## Calculated lattice parameter a and density of crystals of space group P3m1 that contain phosphorus

For 13 crystals of space group P3m1 that contain phosphorus, the table gives the lattice parameter a and density as calculated with PBEsol. The calculations were run in Quantum ESPRESSO. No calculation is involved in the mean atomic mass, which is obtained from the formula. The calculations describe the crystals as given, but they do not establish that all of them can be made. Some have so far existed only on paper.

| crystal | a (Å) | density (g/cm³) | mean atomic mass (u) |
|---|---|---|---|
| InBSbP | 3.8721 | 5.4 | 69.6 |
| Ga2In4Sb3P3 | 4.2739 | 5.2 | 88.1 |
| Ga2In2SbAsP2 | 4.1288 | 5.1 | 78.5 |
| GaBSbP | 3.7367 | 5.1 | 58.3 |
| In3AsP2 | 4.2020 | 5.1 | 80.2 |
| Ga2PN | 3.5035 | 4.9 | 46.1 |
| GaB2SbP2 | 3.5802 | 4.6 | 45.8 |
| Ga5InP6 | 3.8798 | 4.3 | 54.1 |
| AlBSbP | 3.7473 | 4.1 | 47.6 |
| Al2GaAs2P | 3.9626 | 3.8 | 50.8 |
| Al2SbP | 4.0890 | 3.5 | 51.7 |
| AlGaBP3 | 3.6276 | 3.2 | 33.4 |
| ScBP2 | 3.1683 | 3.1 | 29.4 |

The lattice parameter a mostly follows the mean atomic mass, so that a higher mean atomic mass tends to come with a larger lattice parameter a. This does not hold for InBSbP and Al2SbP. Although InBSbP has the higher mean atomic mass of the two (69.6 u against 51.7 u), its lattice parameter a is smaller, at 3.8721 Å against 4.0890 Å.